We calculated the maximum zone-centre phonon frequency without LO shift, volume per atom and Young's modulus of 8 crystals of four elements with PET-MAD-S 1.6, using UPET. The results are given in the table.

| crystal | structure | max. phonon at Γ, no LO shift (cm⁻¹) | volume per atom (Å³) | Young's modulus (GPa) |
|---|---|---|---|---|
| YAlAg2H8 | I-4 | 1901.2 | 10.41 | 30.35 |
| Al2InB3N6 | Cm | 1308.0 | 9.04 | 283.41 |
| TiCrRu2O8 | P2/m | 773.8 | 10.10 | 311.98 |
| Ga2In2N3F3 | R3 | 761.2 | 13.62 | 119.80 |
| Al2Ga3As3N2 | Imm2 | 698.0 | 17.37 | 144.44 |
| AlCdIr4B4 | C2/m | 685.4 | 11.88 | 198.22 |
| HfSnTe2S2 | Imma | 291.9 | 27.56 | 50.83 |
| Zn3Cd2Te4Se | Imm2 | 200.0 | 29.82 | 51.77 |

The highest maximum zone-centre phonon frequency without LO shift in the table is that of YAlAg2H8, 1901.2 cm⁻¹. The lowest is that of Zn3Cd2Te4Se, 200.0 cm⁻¹. The volume per atom tends to be smaller in crystals whose maximum zone-centre phonon frequency without LO shift is higher.

For YAlAg2H8 and Al2InB3N6 the order is not as expected. YAlAg2H8 has a higher maximum zone-centre phonon frequency without LO shift (1901.2 cm⁻¹ against 1308.0 cm⁻¹) and a larger volume per atom (10.41 Å³ against 9.04 Å³). Averaged over the 4 crystals that contain aluminium, the maximum zone-centre phonon frequency without LO shift is 1148.2 cm⁻¹. The other crystals average 506.7 cm⁻¹.